## Minimum direct gap and ionisation energy across films with (010) faces, computed values

The values in the table are computed ones: the minimum direct gap and ionisation energy of 14 films with (010) faces, from PBE runs in Quantum ESPRESSO.

| crystal | crystal structure | film | minimum direct gap (eV) | ionisation energy (eV) |
|---|---|---|---|---|
| YScN2(010) | C2/m | 8.3 Å | 0.34 | 2.95 |
| Y2Sc3N5(010) | Immm | 9.4 Å | 0.21 | 3.31 |
| Sc5InN6(010) | Cmmm | 13.7 Å | 0.40 | 3.92 |
| Si7Ge(010) | Cmm2 | 19.0 Å, H-capped | 0.59 | 4.39 |
| CdSn2Te2Se(010) | P2_1/m | 6.6 Å | 0.53 | 4.84 |
| LiSbSe2(010) | P2_1/m | 17.2 Å | 0.34 | 4.84 |
| Mg3ZnO4(010) | C2/m | 6.0 Å | 1.51 | 4.85 |
| AlBN2(010) | Cm | 6.7 Å | 1.93 | 4.97 |
| GaAlP2(010) | Pmc2_1 | 20.2 Å | 1.61 | 5.45 |
| Al2GaIn2P5(010) | Cm | 6.0 Å | 0.84 | 5.46 |
| Al4GaAsP4(010) | Cm | 5.9 Å | 0.63 | 5.51 |
| Al2GaP3(010) | Imm2 | 17.5 Å | 1.70 | 5.54 |
| MgBe3O4(010) | Cm | 7.1 Å | 3.91 | 5.81 |
| NbBiO4(010) | P2/c | 11.5 Å | 2.60 | 7.01 |

Crystals with a larger minimum direct gap tend to have a higher ionisation energy as well, though this is not a strict rule. An example that breaks the trend is AlBN2(010), which has a larger minimum direct gap than Al4GaAsP4(010) (1.93 eV and 0.63 eV) but an ionisation energy that is lower (4.97 eV and 5.51 eV). The mean minimum direct gap is 2.67 eV among the 3 crystals that contain oxygen and 0.83 eV among the rest. In the minimum direct gap column the two ends are MgBe3O4(010) and Y2Sc3N5(010): MgBe3O4(010) has the largest minimum direct gap with 3.91 eV, and Y2Sc3N5(010) the smallest minimum direct gap with 0.21 eV.